Listed here are the volume per atom, band gap and elastic constant C11 of 11 crystals of space group P-3m1. All values were obtained from PBEsol calculations run in GPAW.

```
crystal     volume per atom (Å³)  band gap (eV)  C11 (GPa)
CaCu2Se2                  19.021          0.662        124
Sr3HfTi2O9                12.515          2.243        320
CrAgS2                    16.462          0.226        146
Cs2NaF3                   21.334          5.470         35
TaNbC                     13.702          0.000        464
CdAg2S2                   19.120          0.000         91
TaMo2                     15.992          0.000        400
Y2Se3                     25.696          1.014         79
Sn3SeS2                   24.433          0.000        101
LiCrS2                    15.318          0.440        154
LaLuO3                    14.272          3.953        219
```

The lowest elastic constant C11 is obtained for Cs2NaF3 (35 GPa) and the highest elastic constant C11 for TaNbC (464 GPa). A larger volume per atom mostly goes together with a lower elastic constant C11 in this table. Exceptions exist, such as TaMo2 compared with LaLuO3. The volume per atom of TaMo2 (15.992 Å³) is larger than that of LaLuO3 (14.272 Å³), but its elastic constant C11 (400 GPa) is higher than 219 GPa. Averaged over the 3 crystals that contain selenium, the elastic constant C11 comes to 101 GPa, while the other crystals give a mean of 229 GPa.